**Mean nearest-neighbour distance and surface energy across films with (110) faces**

I ran PET-OMAD-S calculations in UPET 0.3.1 for 9 films with (110) faces, and the table collects the resulting mean nearest-neighbour distance and surface energy.

\begin{tabular}{lrrrr}
\hline
crystal & crystal structure & film & mean nearest-neighbour distance (Å) & surface energy (J/m²) \\
\hline
TiSnS4(110) & Imma & 12.5 Å & 2.395 & 0.369 \\
TiPtGe(110) & half-Heusler & 6.2 Å & 2.502 & 1.999 \\
HfSi2(110) & Cmcm & 14.3 Å & 2.535 & 1.983 \\
CdF2(110) & fluorite & 9.7 Å & 2.289 & 0.609 \\
TiNbGe4(110) & F222 & 8.6 Å & 2.587 & 1.968 \\
TiN(110) & rock salt & 4.5 Å & 2.043 & 3.173 \\
InAs(110) & zinc blende & 6.4 Å & 2.630 & 0.548 \\
NiO(110) & rock salt & 8.6 Å & 1.976 & 0.998 \\
BeTe(110) & zinc blende & 17.8 Å & 2.407 & 0.509 \\
\hline
\end{tabular}

The surface energy does not say much about the mean nearest-neighbour distance here. The two do not follow any clear pattern. The 4 crystals that contain titanium have a mean surface energy of 1.877 J/m², while the rest average 0.929 J/m².